The formation energies shown here for 6 crystals of space group R32 that contain oxygen were obtained by calculation, with RPA@r2SCAN as the method and VASP as the program. The structures used here were not relaxed with the same method. They had been relaxed earlier with HSE06. The mean atomic mass in the table is taken from the formula rather than from the calculations.

```
crystal    mean atomic mass (u)  formation energy (eV/atom)
CaZrAl2O6                  28.1                       −3.37
SrZrAl2O6                  32.9                       −3.32
BaTiAl2O6                  33.5                       −2.95
BaZrAl2O6                  37.9                       −3.19
ZrAl2PbO6                  44.8                       −2.81
BaHfAl2O6                  46.6                       −3.18
```

The highest formation energy in the table belongs to ZrAl2PbO6, at −2.81 eV/atom, and the lowest to CaZrAl2O6, at −3.37 eV/atom. As a rule, though not a strict one, the crystals with a higher formation energy are also those with a higher mean atomic mass.

One exception is BaTiAl2O6 compared with BaZrAl2O6. Although the formation energy of BaTiAl2O6 is higher, at −2.95 eV/atom against −3.19 eV/atom, its mean atomic mass of 33.5 u is lower than the 37.9 u of BaZrAl2O6. The series BaTiAl2O6 −2.95 eV/atom, BaZrAl2O6 −3.19 eV/atom, BaHfAl2O6 −3.18 eV/atom replaces one element by the next one down its group, but the formation energy shows no steady trend.